# Results for crystals of space group I-42m: minimum direct gap, effective hole mass and lattice parameter a

Below are the minimum direct gap, effective hole mass and lattice parameter a of 12 crystals of space group I-42m. All values come from calculations with LDA in VASP.

```
crystal,minimum direct gap (eV),hole mass (mₑ),a (Å)
MgCd2HgSe4,0.6,0.2,5.99
Mg2GaAgTe4,1.2,0.3,6.29
ZnCu2SiS4,1.3,0.5,5.16
YScAl2O6,2.9,1.0,5.09
NaNbAg2S4,0.9,0.7,5.96
ScAl2BiO6,2.7,1.0,5.14
ZnCu2SiSe4,0.4,0.2,5.45
NaAg2AsS4,0.9,0.6,6.03
Zn2SiO4,3.2,1.7,4.66
AlGa6InAs8,0.5,0.1,5.67
NaAg2PS4,2.0,0.6,5.97
SrLi2GeS4,1.9,0.7,6.45
```

The largest minimum direct gap belongs to Zn2SiO4, at 3.2 eV. The smallest minimum direct gap belongs to ZnCu2SiSe4, at 0.4 eV. As a tendency, a larger minimum direct gap goes with a larger effective hole mass. A few crystals may depart from it. An exception can be seen in ZnCu2SiS4 and NaNbAg2S4. With a minimum direct gap of 1.3 eV against 0.9 eV, ZnCu2SiS4 has the larger minimum direct gap, and still its effective hole mass is smaller: 0.5 mₑ against 0.7 mₑ for NaNbAg2S4.